# Crystals of two elements, computed minimum optical phonon frequency and volume per atom

Calculated minimum optical phonon frequency and volume per atom for 13 crystals of two elements follow. Method: PET-OMat-S, program: UPET 0.3.1.

| crystal | min. optical phonon at Γ (cm⁻¹) | volume per atom (Å³) |
|---|---|---|
| TiCu (P4/nmm) | 173 | 14.34 |
| Si2Ge (P3m1) | 75 | 21.40 |
| AlMo3 (Cu3Au type) | 136 | 15.47 |
| Fe6Co (C2/m) | 122 | 11.48 |
| TaW7 (P-4m2) | 100 | 16.66 |
| VIr (P4/mmm) | 162 | 13.91 |
| TaRh3 (Cu3Au type) | 124 | 14.75 |
| MnPt (P4/mmm) | 165 | 14.98 |
| Ni4Pt3 (C2/m) | 89 | 13.08 |
| NbC (P6_3/mmc) | 206 | 13.43 |
| AlW3 (Pm-3n) | 113 | 15.66 |
| Al3Co4 (I4/mmm) | 125 | 12.19 |
| Ca2C (antifluorite) | 227 | 20.50 |

At the top of the volume per atom range is Si2Ge with 21.40 Å³. At the bottom is Fe6Co with 11.48 Å³. Within these crystals, minimum optical phonon frequency says little about volume per atom.